Calculated effective electron mass and band gap for crystals that contain sulfur

For 13 crystals that contain sulfur, the effective electron mass and band gap were calculated with optB88-vdW, using VASP 6.6.1. The results are collected in the table that follows. The mean atomic mass in the table is not a result of the calculations. It follows directly from the chemical formula.

| crystal | mean atomic mass (u) | electron mass (mₑ) | band gap (eV) |
|---|---|---|---|
| ZnS (zinc blende) | 49 | 0.164 | 1.967 |
| HfPbSO2 (P4/mmm) | 90 | 0.186 | 1.504 |
| GeSnS4 (P2/m) | 53 | 0.501 | 0.713 |
| WSeS (P6_3mc) | 98 | 0.547 | 0.944 |
| GeSnSeS3 (Pm) | 61 | 0.471 | 0.371 |
| CaS (rock salt) | 36 | 0.430 | 2.356 |
| GeBi3SbS7 (P3m1) | 87 | 0.242 | 0.577 |
| AlAgSeS (I2_12_12_1) | 61 | 0.174 | 1.462 |
| Al4SeC2S (I-4) | 30 | 0.325 | 1.592 |
| Ga4SeC2S (I-4) | 52 | 0.212 | 1.474 |
| MgCu2SiSe2S2 (Fmm2) | 50 | 0.177 | 1.088 |
| In4SeC2S (I-4) | 74 | 0.035 | 0.299 |
| BiSeS (C2/m) | 107 | 0.261 | 0.650 |

In this table, the effective electron mass and the mean atomic mass show no clear relation to each other. Replacing one element by its heavier neighbours in the same group lowers the effective electron mass each time: Al4SeC2S 0.325 mₑ, Ga4SeC2S 0.212 mₑ, In4SeC2S 0.035 mₑ. The 3 crystals that contain germanium have a mean effective electron mass of 0.405 mₑ, the others one of 0.251 mₑ. Of all the entries, WSeS shows the largest effective electron mass and In4SeC2S the smallest: 0.547 mₑ against 0.035 mₑ.